Calculations with PBEsol+D3 in GPAW gave the band gaps of 15 crystals that contain sulfur, which are listed in the table. Structure relaxation had been done earlier with PBE+D3(BJ). The mean atomic mass column followed directly from each formula and was not calculated.

```json
[
  {"crystal": "GaS", "structure": "P-6m2", "mean atomic mass (u)": 51, "band gap (eV)": 1.4},
  {"crystal": "Sb2TeSeS", "structure": "R3m", "mean atomic mass (u)": 96, "band gap (eV)": 0.4},
  {"crystal": "Al2SeS", "structure": "P3m1", "mean atomic mass (u)": 41, "band gap (eV)": 1.2},
  {"crystal": "Ga2SeS", "structure": "P3m1", "mean atomic mass (u)": 63, "band gap (eV)": 1.0},
  {"crystal": "Bi4Sb4TeSe6S5", "structure": "Pm", "mean atomic mass (u)": 104, "band gap (eV)": 0.3},
  {"crystal": "In4TeSe2S", "structure": "Cm", "mean atomic mass (u)": 97, "band gap (eV)": 0.1},
  {"crystal": "Sn2Se3S", "structure": "Pm", "mean atomic mass (u)": 84, "band gap (eV)": 0.5},
  {"crystal": "Sb2SeSI2", "structure": "Pmn2_1", "mean atomic mass (u)": 101, "band gap (eV)": 1.3},
  {"crystal": "In2SeS", "structure": "P-3m1", "mean atomic mass (u)": 85, "band gap (eV)": 0.4},
  {"crystal": "GaS", "structure": "P6_3/mmc", "mean atomic mass (u)": 51, "band gap (eV)": 1.4},
  {"crystal": "Ga2SeS", "structure": "P-6m2", "mean atomic mass (u)": 63, "band gap (eV)": 1.0},
  {"crystal": "GeS2", "structure": "P4_2/nmc", "mean atomic mass (u)": 46, "band gap (eV)": 1.0},
  {"crystal": "Bi2S3", "structure": "R-3m", "mean atomic mass (u)": 103, "band gap (eV)": 0.4},
  {"crystal": "Bi2Se2S", "structure": "P2/m", "mean atomic mass (u)": 122, "band gap (eV)": 0.2},
  {"crystal": "Bi8Se3S", "structure": "P3m1", "mean atomic mass (u)": 162, "band gap (eV)": 0.0}
]
```

In general, the band gap was smaller where the mean atomic mass was higher. Against this, Sb2SeSI2 had a higher mean atomic mass than Sn2Se3S (101 u and 84 u), while its band gap was larger (1.3 eV and 0.5 eV). Sb2SeSI2 and Bi2S3 had nearly the same mean atomic mass (101 u and 103 u) but clearly different band gaps (1.3 eV and 0.4 eV).